# Calculated degree of spin polarisation near the Fermi level, density of states near the Fermi level and maximum atomic spin moment for crystals that contain nickel

The table below lists the degree of spin polarisation near the Fermi level, density of states near the Fermi level and maximum atomic spin moment of 8 crystals that contain nickel, all calculated with vdW-DF2 in SIESTA. Structure relaxation was done separately with PBEsol before the calculations shown here.

```
crystal    structure  degree of spin polarisation (%)  DOS within 0.2 eV of the Fermi level (states/eV per atom)  max. spin moment of an atom (μB)
MnNi       CsCl type                               70                                                       0.75                              3.53
Fe3CoNiPt         Pm                               51                                                       0.75                              2.73
Fe3NiCuPt         Pm                               57                                                       0.81                              2.68
Fe3Ni2          R-3m                               69                                                       1.01                              2.62
Fe2CoNi         Pmmm                               58                                                       0.95                              2.57
CoNiRu        P2_1/m                               16                                                       1.44                              1.10
NiPd            R-3m                               79                                                       1.48                              0.78
CoNiB           Ima2                               36                                                       1.03                              0.38
```

As a rule of thumb for this table, a larger maximum atomic spin moment goes along with a lower density of states near the Fermi level, though not in every case. The tendency does not hold for Fe3Ni2 and Fe2CoNi. Although the maximum atomic spin moment of Fe3Ni2 is larger (2.62 μB against 2.57 μB), its density of states near the Fermi level is higher than that of Fe2CoNi (1.01 states/eV per atom against 0.95 states/eV per atom). The 4 crystals that contain iron have a mean density of states near the Fermi level of 0.88 states/eV per atom, while the others average 1.18 states/eV per atom.